## Record of energy above the bulk and band gap for single layers that contain sulfur

For 9 single layers that contain sulfur, the energy above the bulk and band gap were calculated with rev-vdW-DF2 using VASP 6.6.1. The results are tabulated below.

```json
[
  {"crystal": "Sn3Se4S2", "energy above the bulk (J/m²)": 0.29, "band gap (eV)": 0.780},
  {"crystal": "MnCrP2S6", "energy above the bulk (J/m²)": 0.32, "band gap (eV)": 0.000},
  {"crystal": "HfPtSe2S2", "energy above the bulk (J/m²)": 0.35, "band gap (eV)": 0.515},
  {"crystal": "ZrHfTe2S2", "energy above the bulk (J/m²)": 0.35, "band gap (eV)": 0.000},
  {"crystal": "Ge3SnSe3S", "energy above the bulk (J/m²)": 1.04, "band gap (eV)": 0.000},
  {"crystal": "GaIn3Se3S", "energy above the bulk (J/m²)": 0.25, "band gap (eV)": 1.445},
  {"crystal": "VWS4", "energy above the bulk (J/m²)": 0.42, "band gap (eV)": 0.000},
  {"crystal": "TaWS4", "energy above the bulk (J/m²)": 0.43, "band gap (eV)": 0.000},
  {"crystal": "NbWS4", "energy above the bulk (J/m²)": 0.42, "band gap (eV)": 0.000}
]
```

In most cases, a crystal with a larger band gap showed a lower energy above the bulk. Against this tendency, the energy above the bulk of HfPtSe2S2 (0.35 J/m²) was higher than that of MnCrP2S6 (0.32 J/m²), even though HfPtSe2S2 had the larger band gap (0.515 eV against 0.000 eV). Of the crystals in the table, Ge3SnSe3S had the highest energy above the bulk (1.04 J/m²) and GaIn3Se3S the lowest energy above the bulk (0.25 J/m²).